### Maximum shift of a host atom, defect formation energy, outward shift of the neighbours and maximum gap near the Fermi level in nitrogen vacancies

The table lists maximum shift of a host atom, defect formation energy, outward shift of the neighbours and maximum gap near the Fermi level for 8 nitrogen vacancies. All values were calculated with PBE in CP2K 2026.2.

| crystal | crystal structure | defect | max. shift of a host atom (Å) | defect formation energy (eV) | mean outward shift of neighbours (Å) | max. gap near the Fermi level (eV) |
|---|---|---|---|---|---|---|
| AlGaIn2N4 | Cm | N vacancy (site 6 of 8), cell of 31 atoms | 0.410 | 2.59 | 0.061 | 1.2 |
| ScAl2InN4 | P2/m | N vacancy (next to 3 Al, 1 In and 2 Sc), cell of 31 atoms | 0.322 | 3.19 | 0.058 | 1.4 |
| Sc2AlGaN4 | P4/mmm | N vacancy (next to 1 Al, 1 Ga and 4 Sc), cell of 31 atoms | 0.283 | 2.72 | 0.019 | 0.6 |
| Si2GeN4 | Imma | N vacancy (next to 2 Ge and 2 Si), cell of 27 atoms | 0.155 | 3.65 | 0.005 | 0.9 |
| Si3N4 | I-43d | N vacancy, cell of 27 atoms | 0.083 | 3.49 | −0.059 | 1.8 |
| GaInN2 | P3m1 | N vacancy (next to 1 Ga and 3 In), cell of 35 atoms | 0.175 | 1.26 | −0.069 | 1.0 |
| Ge3N4 | P31c | N vacancy (site 4 of 4), cell of 27 atoms | 0.079 | 2.54 | −0.079 | 1.2 |
| SiGe5N8 | Pm | N vacancy (site 1 of 8), cell of 27 atoms | 0.271 | 2.27 | −0.089 | 0.7 |

The N vacancy in AlGaIn2N4 has the largest maximum shift of a host atom in the table, 0.410 Å. The N vacancy in Ge3N4 has the smallest, 0.079 Å. Maximum shift of a host atom and outward shift of the neighbours tend to rise together. A larger maximum shift of a host atom usually comes with a larger outward shift of the neighbours. Against the trend, the N vacancy in SiGe5N8 has a larger maximum shift of a host atom than the N vacancy in Si3N4, 0.271 Å against 0.083 Å, and an outward shift of the neighbours that is smaller, −0.089 Å against −0.059 Å.